The table lists the change in volume per atom, density of states near the Fermi level and distance to the site's neighbours of 13 point defects in crystals that contain carbon, calculated with LDA in GPAW.

| crystal | crystal structure | defect | change in volume (%) | DOS within 0.4 eV of the Fermi level (states/eV per atom) | mean distance to neighbours (Å) |
|---|---|---|---|---|---|
| B13C2 | R-3m | 7.69% N | -4.562 | 0.1 | 1.786 |
| Cr2AlC | P6_3/mmc | 25% Ni | -0.355 | 0.7 | 1.947 |
| Si2GeC | Cm | 11.1% B | 0.516 | 0.1 | 1.978 |
| Ga2Mo2C | P6_3/mmc | 25% V | -2.433 | 0.5 | 1.999 |
| W2Si3C5 | P3m1 | 20% N | -2.066 | 0.4 | 2.009 |
| Co2C | Pnnm | 12.5% P | 4.125 | 0.8 | 2.055 |
| Ta5VC6 | P-3m1 | 20% W | -1.174 | 0.4 | 2.163 |
| TaVC2 | R-3m | Nb-doped, cell of 28 atoms | 0.018 | 0.4 | 2.178 |
| TaMoC2 | P-6m2 | Nb-doped, cell of 36 atoms | -0.010 | 0.5 | 2.243 |
| NbC | rock salt | 25% Sn | 4.969 | 0.4 | 2.244 |
| HfTaC2 | R-3m | Zr-doped, cell of 28 atoms | 0.227 | 0.3 | 2.287 |
| Si7Ge6C | Cm | 14.3% Ga | 0.816 | 0.2 | 2.428 |
| TiTa2NbC4 | Cmmm | 25% Ge | 15.054 | 0.4 | 2.464 |

The largest distance to the site's neighbours is found for TiTa2NbC4 with 25% Ge, the smallest distance to the site's neighbours for B13C2 with 7.69% N. In most cases the change in volume per atom is larger where the distance to the site's neighbours is larger. Ta5VC6 with 20% W deviates from this trend: its distance to the site's neighbours (2.163 Å) exceeds that of Si2GeC with 11.1% B (1.978 Å), yet its change in volume per atom (-1.174 %) is smaller than that of Si2GeC with 11.1% B (0.516 %). Mean distance to the site's neighbours: 2.267 Å for the 5 crystals that contain tantalum, 2.056 Å for the rest.